### Table of minimum direct gaps for crystals of two elements

We calculated the minimum direct gaps of 11 crystals of two elements with revPBE, using Quantum ESPRESSO, and collected the results in the table below. For the structures, we relied on a prior relaxation with PBE. The mean atomic mass needs no calculation of this kind, since the formula fixes it.

| crystal | structure | mean atomic mass (u) | minimum direct gap (eV) |
|---|---|---|---|
| SiGe2 | I-4m2 | 57.8 | 0.6 |
| Si2Sn | C2/m | 58.3 | 0.6 |
| CdTe | zinc blende | 120.0 | 0.7 |
| SnO2 | P3_121 | 50.2 | 2.0 |
| SiC | P3m1 | 20.0 | 2.9 |
| TiO2 | P3_121 | 26.6 | 3.4 |
| GeO2 | P3_121 | 34.9 | 3.5 |
| HfO2 | fluorite | 70.2 | 3.9 |
| Al2O3 | R3m | 20.4 | 4.1 |
| HfO2 | I4_1/amd | 70.2 | 4.8 |
| HfO2 | P4_2/nmc | 70.2 | 4.9 |

The mean minimum direct gap is 3.8 eV for the group of 7 crystals that contain oxygen, against 1.2 eV outside that group. The mean atomic mass and the minimum direct gap appear unrelated in this table, at least in any clear way.